### Table of density and mean nearest-neighbour distance for crystals of space group P4/nmm

This table holds the density and mean nearest-neighbour distance of 13 crystals of space group P4/nmm. The numbers come from PET-OMat-S+D3(BJ) calculations run in UPET. No calculation is needed for the mean atomic mass. The formula gives it.

| crystal | density (g/cm³) | mean nearest-neighbour distance (Å) | mean atomic mass (u) |
|---|---|---|---|
| NaMgSb | 3.57 | 2.9515 | 56.4 |
| CsMgSb | 4.38 | 3.2136 | 93.0 |
| TiBrCl | 4.16 | 2.7573 | 54.4 |
| CuBr | 5.81 | 2.5038 | 71.7 |
| LaBiS2O | 6.34 | 2.5195 | 85.6 |
| BiBrO | 8.16 | 2.6180 | 101.6 |
| NdIO | 6.37 | 2.7036 | 95.7 |
| LaOF | 6.06 | 2.3767 | 58.0 |
| LaSCl | 4.94 | 2.8769 | 68.8 |
| RbMgSb | 3.90 | 3.1715 | 77.2 |
| BaBrF | 5.11 | 2.9279 | 78.7 |
| KMgSb | 3.34 | 3.1285 | 61.7 |
| BaClF | 4.50 | 2.8475 | 63.9 |

Crystals with a higher density tend to have a smaller mean nearest-neighbour distance. Compare CsMgSb (density 4.38 g/cm³, mean nearest-neighbour distance 3.2136 Å) with NaMgSb (density 3.57 g/cm³, mean nearest-neighbour distance 2.9515 Å). CsMgSb has the higher density, yet the larger mean nearest-neighbour distance. There is a further exception. BiBrO has a higher density than LaOF, 8.16 g/cm³ against 6.06 g/cm³. Its mean nearest-neighbour distance, however, is larger. The values are 2.6180 Å for BiBrO and 2.3767 Å for LaOF. Going down a group gives this series: NaMgSb 2.9515 Å, KMgSb 3.1285 Å, RbMgSb 3.1715 Å, CsMgSb 3.2136 Å. The mean nearest-neighbour distance grows with every step. CsMgSb has the largest mean nearest-neighbour distance in the table, with 3.2136 Å. LaOF has the smallest mean nearest-neighbour distance, with 2.3767 Å.